The table lists the densities of states near the Fermi level of 9 crystals of four elements, calculated with PBE in FLEUR. The geometries come from an earlier relaxation with PBEsol. The mean atomic mass requires no calculation of the crystal. It follows from the formula alone.

```
crystal	structure	DOS within 0.2 eV of the Fermi level (states/eV per atom)	mean atomic mass (u)
AlGaAsN	P3m1	0.10	46.4
Al5Ni2CuRu2	P2/m	0.35	51.8
LiCu4As2P	P4/mmm	0.51	55.2
GeSnPCl	R3m	0.08	64.4
NiPdSiGe	Pmc2_1	0.28	66.5
HfMo2CN2	P-3m1	0.50	68.4
Nb2W2CN3	Cmmm	0.51	75.9
Zr2InCoNi	Cmmm	0.71	83.0
BaCaAu2Si2	Pmm2	0.58	104.6
```

Of the crystals in the table, Zr2InCoNi has the highest density of states near the Fermi level, 0.71 states/eV per atom, and GeSnPCl the lowest density of states near the Fermi level, 0.08 states/eV per atom. In most cases, where the mean atomic mass is higher, the density of states near the Fermi level is higher too. The tendency does not hold for GeSnPCl and Al5Ni2CuRu2. Although GeSnPCl has a higher mean atomic mass (64.4 u, compared with 51.8 u), its density of states near the Fermi level is lower: 0.08 states/eV per atom against 0.35 states/eV per atom.